This table holds maximum atomic spin moment and maximum gap near the Fermi level of 13 point defects in crystals that contain nitrogen, each computed with RPBE using SIESTA 5.4.2. Before these runs, all structures were relaxed using PBE.

\begin{tabular}{lrrrr}
\hline
crystal & crystal structure & defect & max. spin moment of an atom (μB) & max. gap near the Fermi level (eV) \\
\hline
GaAlN2 & Pmc2\_1 & Fe-doped, cell of 32 atoms & 3.897 & 1.30 \\
Si2GeN4 & Pm & Si vacancy (site 2 of 4), cell of 27 atoms & 0.860 & 2.58 \\
Cs2CdFeC6N6 & Fm-3m & C-on-N antisite, cell of 32 atoms & 0.659 & 3.32 \\
InAlN2 & Pmn2\_1 & In vacancy, cell of 31 atoms & 0.656 & 0.71 \\
AlBN2 & Cm & Al vacancy (5-fold site), −0.5\% biaxial strain in the (001) plane, cell of 31 atoms & 0.650 & 2.24 \\
SrMg2N2 & P-3m1 & C-doped, cell of 30 atoms & 0.587 & 1.29 \\
AlN & wurtzite & N interstitial, cell of 37 atoms & 0.583 & 2.08 \\
Ga3InN4 & Pm & Ga vacancy (site 3 of 3), cell of 31 atoms & 0.570 & 0.80 \\
Si3Ge3N8 & R3 & N vacancy (next to 1 Ge and 2 Si), cell of 27 atoms & 0.427 & 0.96 \\
SiGeN2O & Cm & 16.7\% Bi & 0.290 & 2.29 \\
BaSiN2 & Cmce & S-doped, cell of 32 atoms & 0.165 & 2.70 \\
ScAlN2 & R-3m & Sc vacancy, cell of 27 atoms & 0.130 & 1.20 \\
Ge3N4 & I-43d & F interstitial, cell of 29 atoms & 0.122 & 1.36 \\
\hline
\end{tabular}

No clear link between the maximum atomic spin moment and the maximum gap near the Fermi level is visible here.